**Computed change in volume per atom and distance to the site's neighbours of indium-doped crystals that contain germanium**

Below are the change in volume per atom and distance to the site's neighbours of 21 indium-doped crystals that contain germanium. Every value was computed with r2SCAN using the unnamed plane-wave code.

| crystal | crystal structure | defect | change in volume (%) | mean distance to neighbours (Å) |
|---|---|---|---|---|
| Si2Ge | Cm | In-doped, cell of 24 atoms | 2.5 | 2.5463 |
| Ti3TaSi3Ge | Pmm2 | In-doped, cell of 32 atoms | 1.1 | 2.8602 |
| ThGeSe | I4/mmm | In-doped, cell of 30 atoms | 0.9 | 3.0573 |
| TaGe2 | P6_222 | In-doped, cell of 27 atoms | 1.5 | 2.8527 |
| CaGe2O5 | Pbam | In-doped, cell of 32 atoms | 3.9 | 2.1056 |
| SiGe3 | P-4m2 | In-doped, cell of 64 atoms | 1.0 | 2.5657 |
| ZnCu2GeTe4 | I-42m | In-doped, cell of 32 atoms | 2.3 | 2.8260 |
| MgZnGe2O6 | R3 | In-doped, cell of 40 atoms | 3.2 | 2.1043 |
| SiGe9 | I-4m2 | In-doped, cell of 50 atoms | 1.2 | 2.5795 |
| LiGe2N3 | Cmc2_1 | In-doped, cell of 36 atoms | 2.9 | 2.0903 |
| Sc2Ge2O7 | C2/m | In-doped, cell of 33 atoms | 3.4 | 2.0102 |
| GeO2 | Pbcn | In-doped, cell of 24 atoms | 5.2 | 2.0981 |
| Cu2HgGeS4 | I-42m | In-doped, +1.5% biaxial strain in the (001) plane, cell of 32 atoms | 0.4 | 2.5398 |
| YCo2Ge2 | I4/mmm | In-doped, cell of 25 atoms | 2.4 | 2.5164 |
| SiGe2Sn | Pmn2_1 | In-doped, cell of 32 atoms | -0.2 | 2.6103 |
| Sc4Ge3 | I-43d | In-doped, cell of 28 atoms | 1.6 | 2.9582 |
| Zn2Ge2As3P | C2 | In-doped, cell of 32 atoms | 1.4 | 2.5738 |
| ZnCu2GeS4 | Pmn2_1 | In-doped, cell of 32 atoms | 1.8 | 2.4508 |
| Ti2SiGe | Pmmm | In-doped, cell of 32 atoms | 1.7 | 2.8714 |
| Ge2SnTe2Se | Cm | In-doped, cell of 24 atoms | -0.6 | 3.1031 |
| Ni2SiGe | P2_1/m | In-doped, cell of 32 atoms | 2.3 | 2.5275 |

Of all the entries, In-doped GeO2 comes out with the largest change in volume per atom (5.2 %) and In-doped Ge2SnTe2Se with the smallest change in volume per atom (-0.6 %). A larger distance to the site's neighbours tends to go with a smaller change in volume per atom, although not in every case. One exception is In-doped Ti2SiGe against In-doped Cu2HgGeS4: In-doped Ti2SiGe has the larger distance to the site's neighbours (2.8714 Å against 2.5398 Å), yet its change in volume per atom is larger, at 1.7 % compared with 0.4 %. In-doped Sc4Ge3 and In-doped SiGe3 go against the tendency as well. With 2.9582 Å, In-doped Sc4Ge3 has the larger distance to the site's neighbours (the figure for In-doped SiGe3 is 2.5657 Å), but at 1.6 % its change in volume per atom is larger than that of In-doped SiGe3, 1.0 %. Averaged over the 4 entries that contain oxygen, the change in volume per atom comes to 3.9 %, against 1.4 % for the remaining crystals.